Calculated density, minimum optical phonon frequency, maximum zone-centre phonon frequency without LO shift and volume per atom for crystals of four elements

We use VASP with LDA to calculate the density, minimum optical phonon frequency, maximum zone-centre phonon frequency without LO shift and volume per atom of 6 crystals of four elements. The table shows the results.

```
crystal    structure  density (g/cm³)  min. optical phonon at Γ (cm⁻¹)  max. phonon at Γ, no LO shift (cm⁻¹)  volume per atom (Å³)
ZnCdHgSe3       Imm2             6.65                             27.9                                   211                 25.60
GaInBiAs        P3m1             6.71                             28.2                                   240                 29.00
GeBiSbTe4      I-4m2             6.95                            -89.5                                   115                 31.17
ScTaSn2O6     P4/mmm             7.22                           -202.4                                   789                 12.86
ZrHfPb2O6     P4/mmm             9.43                           -133.6                                   789                 13.74
FeCoNiPt        P4mm            13.15                            112.8                                   270                 11.64
```

The density ranges from 6.65 g/cm³ for ZnCdHgSe3 up to 13.15 g/cm³ for FeCoNiPt. The volume per atom and the density mostly move in opposite directions: a larger volume per atom usually comes with a lower density. Compared with ZnCdHgSe3, GeBiSbTe4 goes against the trend. It has a larger volume per atom, 31.17 Å³ instead of 25.60 Å³, and still its density of 6.95 g/cm³ is higher than the 6.65 g/cm³ of ZnCdHgSe3. GeBiSbTe4 has the larger volume per atom, yet it is denser than ZnCdHgSe3. The reason is that its atoms are heavier on average, 131 u against 103 u. Since density is the mean atomic mass divided by the volume per atom, the heavier atoms more than make up for the extra room. In this table, a negative frequency stands for an imaginary one. An imaginary frequency shows that the structure is not stable in this form.